### Computed maximum shift of a host atom and outward shift of the neighbours of point defects in crystals that contain bismuth

The table below lists the maximum shift of a host atom and outward shift of the neighbours of 15 point defects in crystals that contain bismuth, all calculated with SevenNet-0 in SevenNet.

| crystal | crystal structure | defect | max. shift of a host atom (Å) | mean outward shift of neighbours (Å) |
|---|---|---|---|---|
| ScFeBi2O6 | R3 | Fe-on-Bi antisite (site 2 of 2), cell of 30 atoms | 0.369 | -0.23 |
| Al8BiAs7 | Pmm2 | Al vacancy (site 3 of 6), cell of 31 atoms | 0.268 | -0.22 |
| BiSbTe2S | – | Sb-on-Te antisite (next to 2 Bi and 1 Sb), sheet, cell of 20 atoms | 0.283 | -0.10 |
| CaMg2Bi2 | P-3m1 | Mg-on-Ca antisite, cell of 30 atoms | 0.048 | -0.05 |
| InBi2SbTe6 | – | Bi vacancy (site 2 of 2), sheet, cell of 19 atoms | 2.002 | 0.01 |
| Li5Bi | R32 | Bi vacancy, cell of 23 atoms | 0.294 | 0.02 |
| Bi2Te3 | – | Bi-on-Te antisite (6-fold site), sheet, cell of 35 atoms | 0.057 | 0.04 |
| Sc2InBiN4 | P4/mmm | Bi vacancy, cell of 31 atoms | 0.090 | 0.06 |
| BiSb3Te3S3 | – | S vacancy (next to 2 Bi and 1 Sb), sheet, cell of 19 atoms | 0.306 | 0.11 |
| Al4Bi2O9 | Pbam | O vacancy (site 1 of 4), cell of 29 atoms | 0.262 | 0.12 |
| InBi2SbTe4S2 | – | Bi-on-S antisite (next to 3 Bi, 2 In and 1 Sb), sheet, cell of 20 atoms | 0.250 | 0.14 |
| IrBiO4 | C2/c | O vacancy (2-fold site), cell of 35 atoms | 0.165 | 0.15 |
| ScFe2BiO6 | R3 | Bi-on-Sc antisite, cell of 40 atoms | 0.297 | 0.15 |
| Y2BiO2 | I4/mmm | Y vacancy, cell of 24 atoms | 0.280 | 0.23 |
| BiVO4 | I4_1/amd | V vacancy, cell of 35 atoms | 0.639 | 0.31 |

In this set of crystals, the maximum shift of a host atom shows no clear dependence on the outward shift of the neighbours.